# Crystals that contain phosphorus compared by volume per atom and formation energy

The table lists 14 crystals that contain phosphorus with their volume per atom and formation energy. All values come from PBE calculations run in the unnamed plane-wave code.

```
crystal      structure  volume per atom (Å³)  formation energy (eV/atom)
Ga3SbAsPN2          Cm                18.156                       0.058
Ga4Sb2AsP           Pm                25.910                      -0.228
Ga2In3As2P3         Cm                25.213                      -0.280
Ga4SbAs2P         Pmm2                24.427                      -0.295
Ga2In3P5         I-4m2                24.124                      -0.295
Al2In2AsP3        Amm2                24.125                      -0.400
AlGa2PN2          P3m1                14.091                      -0.453
Co3Ni3P4          Pmm2                11.819                      -0.510
FeCo3Ni2P4          Pm                11.694                      -0.514
Al3GaAsP3           Cm                21.511                      -0.542
MoP          NiAs type                14.547                      -0.632
Nb4AsP3             P1                16.426                      -0.945
RbPH2O4           Fdd2                14.077                      -1.833
AlPO4           P3_121                13.742                      -2.623
```

Ga4Sb2AsP has the largest volume per atom here, 25.910 Å³. FeCo3Ni2P4 has the smallest, 11.694 Å³. Put the volume per atom next to the formation energy. Where the volume per atom is larger, the formation energy is mostly higher as well. Not every pair follows this. For Nb4AsP3, the volume per atom is 16.426 Å³, above the 11.819 Å³ of Co3Ni3P4. But the formation energy of Nb4AsP3 is -0.945 eV/atom, which is lower than the -0.510 eV/atom of Co3Ni3P4. Group the crystals. The 3 that contain indium have a mean volume per atom of 24.487 Å³. The remaining ones have a mean of 16.945 Å³. Take AlGa2PN2 and RbPH2O4. The volume per atom barely differs, 14.091 Å³ versus 14.077 Å³. The formation energy does differ, -0.453 eV/atom versus -1.833 eV/atom.